# Fermi velocity and lattice parameter a for a set of crystals with the half-Heusler structure

The table lists the Fermi velocity and lattice parameter a of 11 crystals with the half-Heusler structure. All values were calculated with PBE in VASP.

| crystal | mean Fermi velocity (×10⁵ m/s) | a (Å) |
|---|---|---|
| AlInCu | 11.764 | 6.0957 |
| MgCuSn | 9.774 | 6.2479 |
| CdCuSb | 8.485 | 6.3880 |
| MnNiSb | 7.873 | 5.9090 |
| MnPdSb | 7.462 | 6.2177 |
| MnPtSb | 7.041 | 6.2287 |
| KInIr | 3.108 | 6.8118 |
| ErPtBi | 1.132 | 6.7791 |
| ErNiSb | 0.988 | 6.3628 |
| NdPdBi | 0.856 | 6.8835 |
| CePtBi | 0.571 | 6.8743 |

Crystals with a higher Fermi velocity mostly have a smaller lattice parameter a. There are exceptions. One exception is CdCuSb. It has a higher Fermi velocity than MnPtSb (8.485 ×10⁵ m/s against 7.041 ×10⁵ m/s), but its lattice parameter a is larger (6.3880 Å against 6.2287 Å). The 3 crystals that contain copper have a mean Fermi velocity of 10.008 ×10⁵ m/s. The others have a mean of 3.629 ×10⁵ m/s. The Fermi velocity decreases step by step down the group: MnNiSb 7.873 ×10⁵ m/s, MnPdSb 7.462 ×10⁵ m/s, MnPtSb 7.041 ×10⁵ m/s. The Fermi velocity is highest for AlInCu and lowest for CePtBi. The values are 11.764 ×10⁵ m/s and 0.571 ×10⁵ m/s.